# Calculated Poisson's ratio, transverse speed of sound, elastic constant C13 and formation energy of crystals of space group P-3m1 that contain nitrogen

Here we look at 10 crystals of space group P-3m1 that contain nitrogen. Their Poisson's ratio, transverse speed of sound, elastic constant C13 and formation energy, as listed below, are results of calculations with SevenNet-l3i5, performed in SevenNet 0.13.0.

```
crystal   Poisson's ratio  transverse speed of sound (km/s)  C13 (GPa)  formation energy (eV/atom)
CrMo3N4              0.42                               2.6      243.7                       -0.46
HfMoN2               0.37                               3.0      293.0                       -0.89
Hf2CrN3              0.34                               3.0      220.3                       -1.33
WMoN2                0.33                               3.1      210.6                       -0.31
TaCrN2               0.27                               3.5      141.3                       -0.57
ZrHf2C2N             0.25                               3.6      142.4                       -1.28
Sc2GaN3              0.32                               3.9       95.3                       -1.31
Sc2InN3              0.27                               4.2      100.0                       -1.20
Ti2NbN3              0.32                               4.3      223.0                       -1.49
Sc2AlN3              0.28                               5.0       92.9                       -1.65
```

There is a general tendency for the transverse speed of sound to be lower where the formation energy is higher. Not every crystal fits this picture. For Sc2InN3 the formation energy is -1.20 eV/atom, which is higher than the -1.33 eV/atom of Hf2CrN3, but for Hf2CrN3 the transverse speed of sound is 3.0 km/s, and that of Sc2InN3, 4.2 km/s, is higher. In the series Sc2AlN3 -1.65 eV/atom, Sc2GaN3 -1.31 eV/atom, Sc2InN3 -1.20 eV/atom, a single element is replaced by the next one down its group, and each replacement raises the formation energy.